**A table of maximum atomic spin moments for crystals that contain rhenium**

For 7 crystals that contain rhenium, the maximum atomic spin moments were computed with WC in FLEUR, and the results appear in the table. Before these calculations, the crystal structures had been relaxed with PBE. The mean atomic mass in the table was not a result of the calculations. It followed directly from the chemical formula. Whether every one of these crystals could be made was not something the calculations could answer. Some were known only on paper.

```
crystal	structure	mean atomic mass (u)	max. spin moment of an atom (μB)
Sr2MgReO6	Fm-3m	48.17	0.49
Sr2ZnReO6	Fm-3m	52.28	0.54
Sr2CdReO6	Fm-3m	56.99	0.55
GaTlCo4Re2	R-3m	110.28	1.10
CoCuRePb	F-43m	128.97	1.20
CoRe2Si	F-43m	114.86	1.42
MnHg2ReO6	Fm-3m	73.83	3.43
```

The maximum atomic spin moment ranged from 0.49 μB for Sr2MgReO6 to 3.43 μB for MnHg2ReO6. Where the maximum atomic spin moment was larger, the mean atomic mass was usually higher too. A counterexample came from MnHg2ReO6 and CoCuRePb: with 3.43 μB the maximum atomic spin moment of MnHg2ReO6 was larger than the 1.20 μB of CoCuRePb, but its mean atomic mass of 73.83 u was lower than 128.97 u.